Calculated maximum gap near the Fermi level and distance to the site's neighbours of boron-doped crystals

The maximum gap near the Fermi level and distance to the site's neighbours listed here for 13 boron-doped crystals are calculated values (PBEsol, Quantum ESPRESSO).

| crystal | crystal structure | defect | max. gap near the Fermi level (eV) | mean distance to neighbours (Å) |
|---|---|---|---|---|
| SiO2 | Fddd | B-doped, cell of 36 atoms | 5.400 | 1.457 |
| HfSiO4 | F-43m | B-doped, cell of 24 atoms | 4.480 | 1.461 |
| Li2SiO3 | Cmc2_1 | B-doped, cell of 36 atoms | 4.793 | 1.481 |
| Na2GeO3 | Cmc2_1 | B-doped, cell of 36 atoms | 2.254 | 1.486 |
| MgZn2CdO4 | Pm | B-doped, cell of 32 atoms | 0.868 | 1.524 |
| Ga3AlN4 | P-43m | B-doped, cell of 32 atoms | 2.358 | 1.643 |
| TlAgGeF6 | F-43m | B-doped, cell of 36 atoms | 3.344 | 1.643 |
| SiC | wurtzite | B-doped, cell of 48 atoms | 1.899 | 1.933 |
| SiGeO4 | Pmmm | B-doped, cell of 36 atoms | 3.079 | 1.958 |
| Si | diamond | B-doped, cell of 32 atoms | 0.403 | 2.053 |
| HfGeO4 | Cmmm | B-doped, −0.8% biaxial strain in the (010) plane, cell of 24 atoms | 2.493 | 2.096 |
| ZnCdSe2 | P-4m2 | B-doped, cell of 32 atoms | 0.635 | 2.117 |
| SnC | zinc blende | B-doped, cell of 32 atoms | 0.722 | 2.204 |

Sorting by maximum gap near the Fermi level roughly reverses the order by distance to the site's neighbours, with smaller distances to the site's neighbours mostly among crystals of larger maximum gap near the Fermi level. The tendency fails for B-doped SiGeO4 compared with B-doped MgZn2CdO4. Its maximum gap near the Fermi level is larger (3.079 eV against 0.868 eV), but its distance to the site's neighbours is larger (1.958 Å against 1.524 Å). If the table is split, the 7 crystals that contain oxygen come to a mean maximum gap near the Fermi level of 3.338 eV, the rest to 1.560 eV.